Using SIESTA 5.4.2 with RPBE, the elastic constant C12, density and elastic constant C11 were calculated for 11 crystals of two elements, and the table below presents them side by side.

```
crystal    structure  C12 (GPa)  density (g/cm³)  C11 (GPa)
ZnTe        wurtzite      30.97            5.241         73
GaP         wurtzite      44.78            3.838        143
Al2Co      CdI2 type     111.86            4.729        282
WO3        ReO3 type      40.54            6.788        601
CdTe        wurtzite      28.73            5.337         52
MgPb3          P-6m2      26.68            8.491         43
ZrC        rock salt     101.41            6.471        442
GeSn     zinc blende      28.17            5.026         70
ZnTe     zinc blende      33.62            5.246         63
ZnSe     zinc blende      49.15            4.889         81
TaGe     zinc blende      88.92            8.208        102
```

Crystals with a higher elastic constant C12 tend to have a higher elastic constant C11 as well, although this is a tendency rather than a strict rule. TaGe and WO3 run against this tendency. TaGe has the higher elastic constant C12 (88.92 GPa against 40.54 GPa), while its elastic constant C11 of 102 GPa is lower than the 601 GPa of WO3. A mean elastic constant C12 of 31.11 GPa is found for the 3 crystals that contain tellurium, against 61.44 GPa for all the rest.